Crystals of space group Imm2: maximum zone-centre phonon frequency without LO shift and formation energy

The table lists the maximum zone-centre phonon frequency without LO shift and formation energy of 11 crystals of space group Imm2, calculated with PBEsol in VASP 6.6.1.

```
crystal       max. phonon at Γ, no LO shift (cm⁻¹)  formation energy (eV/atom)
Sn2Pb3Te3Se2                                134.63                       −0.39
Cd3Te2Se                                    180.66                       −0.43
CdHg4Se5                                    183.07                       −0.27
AlNiCu                                      312.78                       −0.36
TaNbP2                                      399.77                       −1.06
Si9Ge                                       502.24                        0.00
Zn2BeSeS2                                   543.69                       −0.83
YSc3InN5                                    607.67                       −1.56
GaIn2N3                                     614.42                       −0.19
Ga2BP3                                      694.85                       −0.29
Al2InP2N                                    709.46                       −0.53
```

The highest formation energy belongs to Si9Ge (0.00 eV/atom), the lowest formation energy to YSc3InN5 (−1.56 eV/atom). Across these crystals, formation energy and maximum zone-centre phonon frequency without LO shift vary without a clear connection.

These calculations say nothing about whether every crystal listed can be made. Some of them exist only on paper.